Table of calculated electron affinity and band gap: sheets that contain bromine

Listed below are 7 sheets that contain bromine together with their electron affinity and band gap. Each value comes from a calculation with PBE0@PBE in GPAW. The calculations were performed on crystal structures previously relaxed with PBE+D3(BJ).

```
crystal         form  electron affinity (eV)  band gap (eV)
Sn2BrN      2 layers                     4.5           1.31
GaSBr       2 layers                     4.4           2.99
AgSbBr4     3 layers                     4.1           3.38
BiSbBr6     3 layers                     3.7           3.84
LiBiBr2Cl2  3 layers                     3.5           4.20
AuBr        3 layers                     3.0           3.20
Mg2SnBr6    2 layers                     2.9           4.23
```

The largest electron affinity in the table belongs to Sn2BrN (4.5 eV), and the smallest belongs to Mg2SnBr6 (2.9 eV). The electron affinity and the band gap mostly move in opposite directions. A crystal with a larger electron affinity usually has a smaller band gap. Comparing BiSbBr6 with AuBr shows an exception. The electron affinity of BiSbBr6 is larger (3.7 eV against 3.0 eV), while its band gap is larger (3.84 eV against 3.20 eV).